# Crystals that contain chlorine, calculated density and mean nearest-neighbour distance

This table holds calculated density and mean nearest-neighbour distance for 13 crystals that contain chlorine. The method is PET-MAD-S 1.6, and the program is UPET. Unlike the other columns, mean atomic mass is taken from the formula rather than calculated.

| crystal | mean atomic mass (u) | density (g/cm³) | mean nearest-neighbour distance (Å) |
|---|---|---|---|
| Cs2SnPbBr4Cl2 (I4/mmm) | 98.22 | 4.191 | 3.098 |
| CsRbSr2Cl6 (Amm2) | 60.63 | 3.012 | 2.987 |
| Sr2Pb2BiAs2Cl3 (Cm) | 105.48 | 5.744 | 2.876 |
| Cs2AuSbCl6 (P4/mmm) | 79.72 | 4.143 | 2.815 |
| NaAgCl2 (P3m1) | 50.44 | 3.838 | 2.790 |
| Cs2LiScCl6 (R-3m) | 53.04 | 3.180 | 2.732 |
| Na2AlInCl6 (P4/mmm) | 40.05 | 2.425 | 2.671 |
| RbKWCl6 (F-43m) | 57.90 | 3.647 | 2.618 |
| K2PtCl4 (P4/mmm) | 59.30 | 3.405 | 2.580 |
| PdSnCl6 (R-3) | 54.73 | 3.863 | 2.476 |
| Cs2PbClF6 (Fm-3m) | 62.25 | 4.578 | 2.415 |
| LiInPCl (P-6m2) | 47.05 | 3.058 | 2.401 |
| KHCl2 (I4/mcm) | 27.75 | 1.964 | 1.982 |

The density is highest for Sr2Pb2BiAs2Cl3, at 5.744 g/cm³, and lowest for KHCl2, at 1.964 g/cm³. By and large, the crystals with the higher density are also those with the higher mean atomic mass. Against this tendency, the density of NaAgCl2 exceeds that of CsRbSr2Cl6 (3.838 g/cm³ against 3.012 g/cm³), while its mean atomic mass is lower: 50.44 u against 60.63 u. Density is mean atomic mass over volume per atom. For CsRbSr2Cl6 the heavier atoms are outweighed by a larger volume per atom (33.4 Å³ against 21.8 Å³ for NaAgCl2), so CsRbSr2Cl6 is the less dense of the two.